## Formation energy, Fermi velocity and density of states near the Fermi level in crystals that contain tellurium

We use GPAW to calculate, with PBEsol, the formation energy, Fermi velocity and density of states near the Fermi level of 6 crystals that contain tellurium. The table collects the results. The column of mean atomic mass needs no calculation. We read it off the formula.

```
crystal  structure  formation energy (eV/atom)  mean atomic mass (u)  mean Fermi velocity (×10⁵ m/s)  DOS within 0.2 eV of the Fermi level (states/eV per atom)
HgPbTe2       R-3m                      -0.191                 165.7                            6.97                                                       0.34
GaAuTe2        R3m                      -0.143                 130.5                            4.42                                                       0.27
CuBiTe2       P3m1                       0.050                 131.9                            4.13                                                       0.41
MnZnTe2      P-6m2                       0.027                  93.9                            2.72                                                       0.37
YAgTeO        P3m1                      -1.389                  85.1                            3.11                                                       0.31
CuAuTe2       R-3m                      -0.014                 128.9                            8.56                                                       0.48
```

Of all entries, CuBiTe2 shows the highest formation energy (0.050 eV/atom), while YAgTeO shows the lowest formation energy (-1.389 eV/atom). Where the density of states near the Fermi level is higher, the formation energy tends to be higher too. HgPbTe2 and GaAuTe2 break the tendency. The density of states near the Fermi level is higher for HgPbTe2 (0.34 states/eV per atom, against 0.27 states/eV per atom), while the formation energy is lower for HgPbTe2 (-0.191 eV/atom, against -0.143 eV/atom).